# Crystals that contain cobalt: calculated maximum atomic spin moment and density

For 9 crystals that contain cobalt, the maximum atomic spin moment and density listed here were calculated with PBEsol, using the unnamed plane-wave code.

```
crystal    structure  max. spin moment of an atom (μB)  density (g/cm³)
Al3Co8Si5         P1                              0.39              6.5
SrCoTeO         Cmcm                              0.67              5.8
TiAlCoIr        P4mm                              0.69             10.3
Nb3Co4Ag        R-3m                              1.00              9.4
Co3Ag3Sb2       P4mm                              1.59              9.9
Co9Cu5          P3m1                              1.64              9.4
Co6PdIr         Pmm2                              1.78             11.7
CoNiPd2          R3m                              1.99             10.8
FeCo4Pt3      I4/mmm                              2.91             14.6
```

Between SrCoTeO and FeCo4Pt3 lies the full spread in density, from 5.8 g/cm³ to 14.6 g/cm³. A higher density is, for the most part, accompanied by a larger maximum atomic spin moment. Against this tendency, TiAlCoIr has a higher density than Co9Cu5 (10.3 g/cm³ against 9.4 g/cm³) but a smaller maximum atomic spin moment (0.69 μB against 1.64 μB).